## Comparing volume per atom and basal-plane lattice thermal conductivity at 300 K among crystals that contain lithium

For 10 crystals that contain lithium, we collect here the volume per atom and basal-plane lattice thermal conductivity at 300 K as calculated with r2SCAN using VASP.

| crystal | structure | volume per atom (Å³) | basal-plane lattice thermal conductivity at 300 K (W/(m K)) |
|---|---|---|---|
| NaLi2LaSb2 | P-3m1 | 24.62 | 4 |
| Li2HfN2 | P-3m1 | 9.83 | 19 |
| LiAlC2O6 | R-3 | 8.62 | 15 |
| LiCdSb | P6_3mc | 24.56 | 2 |
| KLiZnTe2 | I-4m2 | 28.73 | 1 |
| NaLi2LaP2 | P-3m1 | 19.07 | 4 |
| LiAlO2 | P4_12_12 | 10.38 | 16 |
| LiGaO2 | I4_1/amd | 8.65 | 11 |
| KLiCdTe2 | I-4m2 | 31.54 | 1 |
| NaLi2LaBi2 | P-3m1 | 25.90 | 4 |

Broadly, crystals with a larger volume per atom tend to have a lower basal-plane lattice thermal conductivity at 300 K. Li2HfN2 does not fit this tendency: its volume per atom is larger than that of LiAlC2O6 (9.83 Å³ against 8.62 Å³), yet its basal-plane lattice thermal conductivity at 300 K is higher (19 W/(m K) against 15 W/(m K)). Splitting the table helps here: the 3 crystals that contain oxygen average 14 W/(m K) in basal-plane lattice thermal conductivity at 300 K, the remaining ones 5 W/(m K).

Whether each of these crystals can be made is not something calculations like these reveal. Some of them exist only on paper.